Calculated values of the minimum direct gap, effective hole mass and effective electron mass for 12 crystals that contain nitrogen are collected in the table. The calculations used LAK in VASP 6.6.1. Structures were not relaxed with the method used here but earlier, with PBE.

```json
[
  {"crystal": "Al4In4P7N (Cm)", "minimum direct gap (eV)": 0.518, "hole mass (mₑ)": 0.34, "electron mass (mₑ)": 0.21},
  {"crystal": "Ba2Hf2N3Cl3 (P-4m2)", "minimum direct gap (eV)": 0.667, "hole mass (mₑ)": 0.63, "electron mass (mₑ)": 0.48},
  {"crystal": "AlInB2N4 (R3m)", "minimum direct gap (eV)": 1.211, "hole mass (mₑ)": 0.85, "electron mass (mₑ)": 0.45},
  {"crystal": "YSc2Al3N6 (C2/m)", "minimum direct gap (eV)": 1.539, "hole mass (mₑ)": 0.36, "electron mass (mₑ)": 0.35},
  {"crystal": "La3Ti2N3O4 (I-4m2)", "minimum direct gap (eV)": 1.637, "hole mass (mₑ)": 0.64, "electron mass (mₑ)": 0.54},
  {"crystal": "Y2Sc2InN5 (R3m)", "minimum direct gap (eV)": 1.832, "hole mass (mₑ)": 0.46, "electron mass (mₑ)": 0.41},
  {"crystal": "YInN2 (I4_1/amd)", "minimum direct gap (eV)": 1.980, "hole mass (mₑ)": 0.66, "electron mass (mₑ)": 0.21},
  {"crystal": "Ba2Hf2H3N3 (P-4m2)", "minimum direct gap (eV)": 2.356, "hole mass (mₑ)": 0.75, "electron mass (mₑ)": 0.42},
  {"crystal": "Sc2GaN3 (Immm)", "minimum direct gap (eV)": 2.358, "hole mass (mₑ)": 0.48, "electron mass (mₑ)": 0.44},
  {"crystal": "Hf2SiN4 (I-42d)", "minimum direct gap (eV)": 2.370, "hole mass (mₑ)": 1.02, "electron mass (mₑ)": 0.58},
  {"crystal": "Al2BAsN4 (Pm)", "minimum direct gap (eV)": 2.811, "hole mass (mₑ)": 1.29, "electron mass (mₑ)": 0.91},
  {"crystal": "HfSi2GeN4O2 (P1)", "minimum direct gap (eV)": 4.115, "hole mass (mₑ)": 2.66, "electron mass (mₑ)": 0.48}
]
```

In most cases, a crystal with a larger effective hole mass also has a larger effective electron mass. The tendency does not hold for AlInB2N4 and La3Ti2N3O4: AlInB2N4 has the larger effective hole mass, 0.85 mₑ against 0.64 mₑ, but a smaller effective electron mass, 0.45 mₑ against 0.54 mₑ. Grouping the crystals helps here: the 4 that contain indium have a mean effective electron mass of 0.32 mₑ, the rest a mean of 0.53 mₑ.